**Volume per atom and density of states near the Fermi level of crystals that contain niobium**

We calculated the volume per atom and density of states near the Fermi level of 8 crystals that contain niobium. The method was r2SCAN, and the runs were done in VASP 6.6.1. The mean atomic mass is given by the composition. The calculations do not produce it.

\begin{tabular}{lrrrr}
\hline
crystal & structure & mean atomic mass (u) & volume per atom (Å³) & DOS within 0.2 eV of the Fermi level (states/eV per atom) \\
\hline
ScNbB4 & P6/mmm & 30 & 9.5 & 0.16 \\
Nb4N3 & I4/mmm & 59 & 11.9 & 0.36 \\
NbTeF2 & P4/mmm & 65 & 22.4 & 0.59 \\
TaNb2CN2 & Imm2 & 68 & 11.0 & 0.26 \\
Hf2NbN3 & I4/mmm & 82 & 11.3 & 0.30 \\
NbGe2Sb & R3m & 90 & 20.7 & 0.57 \\
NbRu2Mo & I4/mmm & 98 & 15.3 & 1.16 \\
Sc2HfNbAg4 & Pmm2 & 99 & 18.9 & 0.96 \\
\hline
\end{tabular}

In the table, NbRu2Mo has the highest density of states near the Fermi level. That value is 1.16 states/eV per atom. At the other end sits ScNbB4, with 0.16 states/eV per atom. The volume per atom and the density of states near the Fermi level tend to move together. A larger volume per atom usually comes with a higher density of states near the Fermi level. There can be exceptions. Not every pair follows this. For NbTeF2, the volume per atom is 22.4 Å³, above the 15.3 Å³ of NbRu2Mo. But the density of states near the Fermi level of NbTeF2 is 0.59 states/eV per atom, which is lower than the 1.16 states/eV per atom of NbRu2Mo. Take the 3 crystals that contain nitrogen as one group. Their density of states near the Fermi level averages 0.31 states/eV per atom. Everything else averages 0.69 states/eV per atom.